Calculated work function and density of states near the Fermi level of films with (110) faces

For 13 films with (110) faces, the work function and density of states near the Fermi level were calculated with PBEsol, using GPAW 26.7.0. The results are collected in the following table. All structures used here had first been relaxed with r2SCAN.

| crystal | crystal structure | film | work function (eV) | DOS within 0.2 eV of the Fermi level (states/eV per atom) |
|---|---|---|---|---|
| WAs(110) | I4_1md | 7.1 Å | 4.61 | 0.56 |
| Ti2Ta3C5(110) | – | 8 Å, Ti at the surface | 3.71 | 0.35 |
| ScH2(110) | fluorite | 5.0 Å | 2.37 | 0.42 |
| Hf2TiC3(110) | I4/mmm | 9.1 Å | 4.17 | 0.17 |
| Al2Pt(110) | antifluorite | 10.4 Å | 4.59 | 0.45 |
| VO2(110) | P4_2/mnm | 6.4 Å | 5.36 | 0.41 |
| HfNbC2(110) | P4/mmm | 6.8 Å | 3.50 | 0.26 |
| TiTaSi4(110) | F222 | 8.3 Å | 4.25 | 0.56 |
| TaC(110) | – | 8 Å, Ta at the surface | 4.19 | 0.35 |
| LiPd2Sn(110) | Heusler | 6.6 Å | 4.18 | 0.45 |
| TiNbGe4(110) | F222 | 4.3 Å | 4.50 | 0.44 |
| Ta(110) | bcc | 11.6 Å | 4.85 | 1.36 |
| RuO2(110) | rutile | 15.8 Å | 5.51 | 0.62 |

In most cases, a crystal with a larger work function than another also had a higher density of states near the Fermi level. This did not hold for VO2(110) and TiTaSi4(110). The work function of VO2(110) was larger (5.36 eV against 4.25 eV), while its density of states near the Fermi level was lower (0.41 states/eV per atom against 0.56 states/eV per atom). Hf2TiC3(110) and ScH2(110) also ran against the tendency. Hf2TiC3(110) had the larger work function, 4.17 eV against 2.37 eV, but its density of states near the Fermi level was lower, 0.17 states/eV per atom compared with 0.42 states/eV per atom. The work function ranged from 2.37 eV for ScH2(110) to 5.51 eV for RuO2(110).